Films that contain germanium: mean nearest-neighbour distance and surface energy

The table lists the mean nearest-neighbour distance and surface energy of 15 films that contain germanium, all calculated with PET-OMat-S in UPET 0.3.1.

| crystal | crystal structure | film | mean nearest-neighbour distance (Å) | surface energy (J/m²) |
|---|---|---|---|---|
| GeSn(10-10) | NiAs type | 10.7 Å | 2.8832 | 0.374 |
| GeBi2Te2Se2(10-11) | R-3m | 10.7 Å | 2.7881 | 0.115 |
| TiGe2(001) | Fddd | 6.6 Å | 2.6394 | 1.354 |
| TiNbGe4(010) | Amm2 | 3.7 Å | 2.6213 | 1.401 |
| HfTa2Si4Ge2(001) | C222 | 20.1 Å | 2.6123 | 2.051 |
| TiTa2Si3Ge3(001) | C2 | 13.3 Å | 2.6048 | 1.743 |
| Ta3Si5Ge(001) | C2 | 6.6 Å | 2.6003 | 2.033 |
| Mn3Ge(111) | Cu3Au type | 8.3 Å | 2.5546 | 1.684 |
| NbCrGe(10-10) | P-62m | 11.6 Å | 2.5271 | 2.288 |
| PtGe2(001) | Pnnm | 5.8 Å | 2.4560 | 0.853 |
| NbCo6Ge6(10-11) | P6/mmm | 7.5 Å | 2.4177 | 1.410 |
| CoPtSiGe(110) | P4mm | 7.0 Å | 2.3671 | 0.703 |
| GeSe2(110) | I-42d | 10.7 Å | 2.3332 | 0.388 |
| CoNiSiGe(001) | P2_1/m | 11.9 Å | 2.2906 | 1.411 |
| SiGeO4(110) | C222_1 | 5.1 Å | 1.6686 | 0.567 |

The mean nearest-neighbour distance ranges from 1.6686 Å for SiGeO4(110) up to 2.8832 Å for GeSn(10-10). Sorting the crystals by surface energy leaves their mean nearest-neighbour distance without any recognisable pattern.